The following table gives the mean nearest-neighbour distance, band gap, net spin moment per atom and lattice parameter c of 6 crystals of space group R-3 that contain chlorine. Every value in it was calculated with r2SCAN+rVV10 in VASP.

```
crystal,mean nearest-neighbour distance (Å),band gap (eV),net moment per atom (μB),c (Å)
ReCl6,2.28,0.0,0.1,16.24
CrCl3,2.34,2.4,0.8,17.15
MnCl3,2.38,0.0,1.0,17.01
VCl3,2.38,0.5,0.5,17.16
FeCl3,2.38,1.2,1.2,17.29
TiCl3,2.41,0.0,0.2,17.43
```

On the whole, crystals with a larger lattice parameter c also have a larger mean nearest-neighbour distance, though the rule is not strict. Compare CrCl3 and MnCl3. The lattice parameter c is 17.15 Å for CrCl3 and 17.01 Å for MnCl3, the mean nearest-neighbour distance 2.34 Å and 2.38 Å. Here the crystal with the larger lattice parameter c has the smaller mean nearest-neighbour distance, contrary to the trend. The mean nearest-neighbour distance ranges from 2.28 Å for ReCl6 up to 2.41 Å for TiCl3.